Using SIESTA 5.4.2 and the PBEsol method, we computed the defect formation energy and maximum gap near the Fermi level for 9 point defects in crystals that contain bromine, and the table gathers them in one place.

```
crystal     crystal structure                                      defect  defect formation energy (eV)  max. gap near the Fermi level (eV)
Na3BrCl2                P-6m2           Cu interstitial, cell of 25 atoms                           3.8                                2.32
InBr                     Cmcm                In vacancy, cell of 23 atoms                          -0.9                                1.06
Cu4IBr3                 P-43m                Cu vacancy, cell of 31 atoms                          -0.9                                1.30
Ti2BrN2Cl                   –  Cl-on-Br antisite, sheet, cell of 24 atoms                          -0.4                                0.50
Li5BrCl4                 Immm           Cl interstitial, cell of 31 atoms                           1.8                                4.24
KH2Br3O                    Pc  Br vacancy (site 3 of 3), cell of 27 atoms                           1.3                                2.51
Cs2YAgBr6               Fm-3m           Cs interstitial, cell of 31 atoms                           1.2                                2.92
CaH12Br2O6               P321                Br vacancy, cell of 41 atoms                           4.8                                3.39
K4Br3Cl                 Im-3m                 K vacancy, cell of 31 atoms                           4.3                                4.38
```

As a rule of thumb, the maximum gap near the Fermi level follows the defect formation energy here. A crystal whose defect formation energy is higher mostly has a maximum gap near the Fermi level that is larger. The tendency does not hold everywhere. Compared with the Cs interstitial in Cs2YAgBr6, the Cu interstitial in Na3BrCl2 has a higher defect formation energy (3.8 eV against 1.2 eV) but a smaller maximum gap near the Fermi level (2.32 eV against 2.92 eV). No crystal here exceeds the K vacancy in K4Br3Cl in maximum gap near the Fermi level, which reaches 4.38 eV, and none falls below the Cl-on-Br antisite in Ti2BrN2Cl, at 0.50 eV.